## The band gap and volume per atom of crystals that contain beryllium

The table below lists the band gap and volume per atom of 7 crystals that contain beryllium, calculated with r2SCAN+D3(BJ) in GPAW 26.7.0.

```
crystal     structure  band gap (eV)  volume per atom (Å³)
RbBe2BO3F2        R32          7.014                  12.1
BeCl2       CdI2 type          6.447                  17.1
ZnBe3O4         I-42m          5.185                   7.9
LiBeAs       P6_3/mmc          1.717                  15.2
LiBeSb       P6_3/mmc          1.250                  19.0
BeTe        rock salt          0.000                  18.8
BeTe        NiAs type          0.000                  18.9
```

In most cases, a larger volume per atom is accompanied by a smaller band gap. Compared with BeTe (rock salt), LiBeSb has the larger volume per atom (19.0 Å³ against 18.8 Å³) and nevertheless the larger band gap (1.250 eV against 0.000 eV), contrary to the tendency.